Table of formation energy, minimum optical phonon frequency and mean nearest-neighbour distance for crystals of space group Pmmm

The table lists formation energy, minimum optical phonon frequency and mean nearest-neighbour distance for 20 crystals of space group Pmmm, calculated with PET-MAD-S 1.6 in UPET 0.3.1.

```
crystal      formation energy (eV/atom)  min. optical phonon at Γ (cm⁻¹)  mean nearest-neighbour distance (Å)
Sn2BrNF4                         −1.227                             −305                                 2.14
HfTi3C4                          −0.149                             −306                                 2.16
YInB2N4                           0.743                             −723                                 2.18
ZrPb3F10                         −3.053                             −114                                 2.33
VWSi2                            −0.053                             −126                                 2.52
Hf2TaVSi4                        −0.282                             −104                                 2.57
NbVSiGe                          −0.151                              −90                                 2.57
Hf2NbVSi4                        −0.310                             −134                                 2.58
Ti6Nb2Si7Ge                      −0.461                              −77                                 2.59
Ta2SiGe                          −0.118                             −110                                 2.59
HfTi5Si6                         −0.505                              −39                                 2.61
Zn2PdPt                          −0.634                               98                                 2.65
ZrVSi2                           −0.310                             −149                                 2.65
TiTa2NbAl12                      −0.417                              130                                 2.71
Ta3Al5                           −0.284                              106                                 2.74
TiTaW6                           −0.076                              118                                 2.75
TaW2Mo                           −0.091                              121                                 2.76
TiTaW2                           −0.068                              113                                 2.77
Mg3SnTe2Se2                      −0.930                             −100                                 2.87
CsKCa2P2                         −0.692                               27                                 3.09
```

The minimum optical phonon frequency spans from −723 cm⁻¹ for YInB2N4 to 130 cm⁻¹ for TiTa2NbAl12. A higher minimum optical phonon frequency mostly goes with a larger mean nearest-neighbour distance. Compared with ZrVSi2, NbVSiGe has a higher minimum optical phonon frequency (−90 cm⁻¹, −149 cm⁻¹) and still a smaller mean nearest-neighbour distance (2.57 Å, 2.65 Å). Averaged over the 7 crystals that contain tantalum, the minimum optical phonon frequency is 53 cm⁻¹. For the rest it is −157 cm⁻¹.

The table reports imaginary frequencies as negative numbers. Where they occur, the structure is not stable in this form.